**Maximum atomic spin moment and distance to the site's neighbours of phosphorus-doped crystals that contain oxygen**

The 9 phosphorus-doped crystals that contain oxygen in this table are compared by maximum atomic spin moment and distance to the site's neighbours. The calculations used r2SCAN and were run in the unnamed code.

| crystal | crystal structure | defect | max. spin moment of an atom (μB) | mean distance to neighbours (Å) |
|---|---|---|---|---|
| Na2MgC2O6 | R-3 | P-doped, cell of 44 atoms | 0.19 | 1.7584 |
| Zn4SiSnO8 | F-43m | P-doped, cell of 56 atoms | 0.26 | 2.1860 |
| BaLa2PdO5 | P4/mbm | P-doped, cell of 36 atoms | 0.31 | 2.1707 |
| Mg2ZnO3 | P-3m1 | P-doped, cell of 54 atoms | 0.35 | 2.3298 |
| Y2O3 | Ia-3 | P-doped, cell of 40 atoms | 0.38 | 2.5723 |
| Mg2V2O7 | C2/m | P-doped, cell of 33 atoms | 0.40 | 2.1989 |
| MoBi6O12 | R-3 | P-doped, cell of 38 atoms | 0.48 | 2.5990 |
| In2O3 | R-3c | P-doped, cell of 30 atoms | 0.52 | 2.5709 |
| SrCa4O5 | C2/m | P-doped, cell of 30 atoms | 0.56 | 2.6961 |

In most of the table, where the maximum atomic spin moment is larger, the distance to the site's neighbours is larger as well. The tendency does not hold for P-doped BaLa2PdO5 and P-doped Zn4SiSnO8. The maximum atomic spin moment of P-doped BaLa2PdO5, 0.31 μB, is larger than that of P-doped Zn4SiSnO8, 0.26 μB, but its distance to the site's neighbours, 2.1707 Å, is smaller than the 2.1860 Å of P-doped Zn4SiSnO8. The maximum atomic spin moment ranges from 0.19 μB for P-doped Na2MgC2O6 to 0.56 μB for P-doped SrCa4O5.